# Results for crystals of three elements: formation energy, volume per atom and density

Calculations with rev-vdW-DF2, run in VASP 6.6.1, provide the formation energy, volume per atom and density of the 7 crystals of three elements below. The mean atomic mass does not come from the calculations. It follows from the formula.

```
crystal   structure  mean atomic mass (u)  formation energy (eV/atom)  volume per atom (Å³)  density (g/cm³)
VGe2Bi          R3m                   101                      0.2736                  21.6              7.8
ZnHgSe2       P-4m2                   106                     −0.3932                  26.4              6.7
Fe2AsCl        P4mm                    56                     −0.1114                  17.7              5.2
PbSnS2       Pmn2_1                    98                     −0.6104                  25.6              6.3
Si3GeSn2       P3m1                    66                      0.1219                  25.5              4.3
Bi5SbTe9         Cm                   154                     −0.2063                  34.7              7.4
PdGeO3         C2/m                    45                     −1.1714                  12.5              6.0
```

In most pairs of crystals, the one with the larger volume per atom also has the higher mean atomic mass. Against the trend, the mean atomic mass of PbSnS2 is lower than that of VGe2Bi, 98 u against 101 u, although its volume per atom is larger, 25.6 Å³ against 21.6 Å³. Among the crystals that contain germanium, 3 in number, the volume per atom averages 19.9 Å³. Among the rest it averages 26.1 Å³. At 34.7 Å³, the volume per atom of Bi5SbTe9 is the largest in the table. The smallest volume per atom belongs to PdGeO3, with 12.5 Å³.